I run PBE+SOC calculations in Elk for 7 crystals that contain zinc, and the table shows the resulting density of states near the Fermi level and Fermi velocity. For the structures, I rely on relaxations done with PBEsol before the present calculations. Unlike the other columns, the mean atomic mass follows directly from the formula.

| crystal | structure | DOS within 0.2 eV of the Fermi level (states/eV per atom) | mean Fermi velocity (×10⁵ m/s) | mean atomic mass (u) |
|---|---|---|---|---|
| Li3Zn | Fm-3m | 0.5 | 7.426 | 21.5 |
| ZnAl | Cmmm | 0.4 | 13.432 | 46.2 |
| MnZn | CsCl type | 0.5 | 3.096 | 60.2 |
| YZn | CsCl type | 1.2 | 2.869 | 77.1 |
| ScZn2Au | Heusler | 0.3 | 6.248 | 93.2 |
| Zn2CuAu | Heusler | 0.2 | 13.448 | 97.8 |
| Zn2AgAu | Heusler | 0.2 | 14.000 | 108.9 |

The crystals that contain gold (3 of them) have a mean density of states near the Fermi level of 0.2 states/eV per atom, the others one of 0.7 states/eV per atom. As a rule, though not a strict one, a crystal with a higher density of states near the Fermi level has a lower Fermi velocity. Compare Li3Zn with ScZn2Au. The density of states near the Fermi level is 0.5 states/eV per atom for Li3Zn and 0.3 states/eV per atom for ScZn2Au. The Fermi velocity is 7.426 ×10⁵ m/s and 6.248 ×10⁵ m/s. So Li3Zn has the higher density of states near the Fermi level and yet the higher Fermi velocity.